Calculated with PBE in VASP 6.6.1: Young's modulus, elastic constant C12, band gap and formation energy of 8 crystals that contain gallium.

| crystal | Young's modulus (GPa) | C12 (GPa) | band gap (eV) | formation energy (eV/atom) |
|---|---|---|---|---|
| GaH3 (Fd-3m) | 66 | 17 | 0.3 | 0.24 |
| TiGaCu6 (P4/mmm) | 99 | 107 | 0.0 | −0.03 |
| GaFe3C (Pm-3m) | 252 | 117 | 0.0 | −0.09 |
| AlGaInSb3 (P3m1) | 60 | 27 | 0.0 | −0.12 |
| Al2GaIn2Sb5 (R3m) | 57 | 30 | 0.0 | −0.13 |
| GaSb (zinc blende) | 71 | 31 | 0.0 | −0.16 |
| GaNi3 (Cu3Au type) | 201 | 150 | 0.0 | −0.29 |
| LiSc2Ga2 (P4/mbm) | 88 | 31 | 0.0 | −0.45 |

Of all entries, GaNi3 shows the highest elastic constant C12 (150 GPa) and GaH3 the lowest (17 GPa). Mostly, the elastic constant C12 is higher in crystals whose Young's modulus is higher.

Against the trend, GaH3 has a higher Young's modulus than Al2GaIn2Sb5, 66 GPa against 57 GPa, and an elastic constant C12 that is lower, 17 GPa against 30 GPa. Split the table into the 3 crystals that contain antimony and the rest. The mean elastic constant C12 is 29 GPa in the first group and 84 GPa in the second.